# A look at density and volume per atom across crystals of three elements

We calculated density and volume per atom for 12 crystals of three elements with RPBE, using the unnamed plane-wave code, and put the results in the table below. Just to be clear, the mean atomic mass comes from the formula, not from the calculations.

```
crystal	structure	density (g/cm³)	volume per atom (Å³)	mean atomic mass (u)
AlCo3C	Pm-3m	6.8	10.5	43.16
Pd3PbC	Pm-3m	11.0	16.2	107.69
BaTiO3	P4mm	5.5	14.1	46.64
ZrReH	P4/nmm	11.4	13.5	92.81
Li2RuN2	P-3m1	5.2	9.2	28.59
BaTiO3	cubic perovskite	5.8	13.3	46.64
ScTl2Co3	P6/mmm	9.6	18.2	105.09
Ti3AlC	Pm-3m	4.1	14.9	36.52
BaZrO3	cubic perovskite	5.9	15.5	55.31
KMgF3	cubic perovskite	2.8	14.2	24.08
CoCN	R3m	5.6	8.4	28.32
TaSbSe	P4/mmm	8.4	25.2	127.23
```

- There's a general trend here: the higher the mean atomic mass, the larger the volume per atom, more or less.
- AlCo3C and KMgF3 don't follow the trend. The mean atomic mass of AlCo3C is 43.16 u, that of KMgF3 24.08 u, yet AlCo3C has the smaller volume per atom: 10.5 Å³ against 14.2 Å³.
- TaSbSe has the largest volume per atom here, 25.2 Å³. At the other end is CoCN, with 8.4 Å³.